For 10 crystals of two elements I have computed the bulk modulus, formation energy, elastic constant C13 and density with LDA, using VASP. The results are collected in the table below.

```
crystal,bulk modulus (GPa),formation energy (eV/atom),C13 (GPa),density (g/cm³)
SiGe (P3m1),84.7,0.027,34,3.995
TaAs (I4_1md),199.2,-0.619,137,12.626
Sn3N4 (P6_3/m),120.6,0.024,76,6.027
ZnHg (P4/mmm),77.0,0.098,68,12.268
IrRu (P4/mmm),390.5,-0.028,261,18.005
NbN (I4_1md),354.4,-1.553,165,8.451
Al3W2 (I4/mmm),173.3,0.072,126,9.965
WSi2 (I4/mmm),243.3,-0.434,109,10.032
BaLi5 (P6/mmm),13.4,0.028,10,1.787
MoS2 (P6_3/mmc),61.9,-1.094,12,5.206
```

No crystal in the table exceeds IrRu in bulk modulus (390.5 GPa), and none falls below BaLi5 (13.4 GPa). I find that elastic constant C13 and bulk modulus tend to rise together: where the elastic constant C13 is higher, the bulk modulus is usually higher as well. Consider TaAs and WSi2. The elastic constant C13 is 137 GPa for TaAs and 109 GPa for WSi2, so TaAs has the higher elastic constant C13. Its bulk modulus, however, is lower: 199.2 GPa, as against 243.3 GPa.